Crystals with the Heusler structure: Fermi velocity and density of states near the Fermi level

Here we look at 7 crystals with the Heusler structure. Their Fermi velocity and density of states near the Fermi level were calculated with PBE+SOC, using FLEUR, and are collected in the table. The structures were not relaxed with the same method: that step was done earlier with PBEsol. Keep in mind that the mean atomic mass needs no calculation of this kind, since the formula alone fixes it.

```
crystal,mean Fermi velocity (×10⁵ m/s),DOS within 0.2 eV of the Fermi level (states/eV per atom),mean atomic mass (u)
TiAlNi2,3.02,0.854,48.06
TiAlRu2,3.33,0.871,69.25
Li2MgPb,8.00,0.251,61.35
ZnNi2Ge,6.40,0.472,63.85
Li2TiAl,3.37,0.573,22.18
NaLi2Pb,5.93,0.374,61.02
Li2CdPb,10.99,0.247,83.37
```

Looking down the Fermi velocity column, the largest value belongs to Li2CdPb (10.99 ×10⁵ m/s) and the smallest to TiAlNi2 (3.02 ×10⁵ m/s). On the whole, the density of states near the Fermi level decreases as the Fermi velocity increases. A case that runs against it is TiAlRu2, whose Fermi velocity of 3.33 ×10⁵ m/s exceeds the 3.02 ×10⁵ m/s of TiAlNi2, while its density of states near the Fermi level of 0.871 states/eV per atom is higher than the value for TiAlNi2, 0.854 states/eV per atom.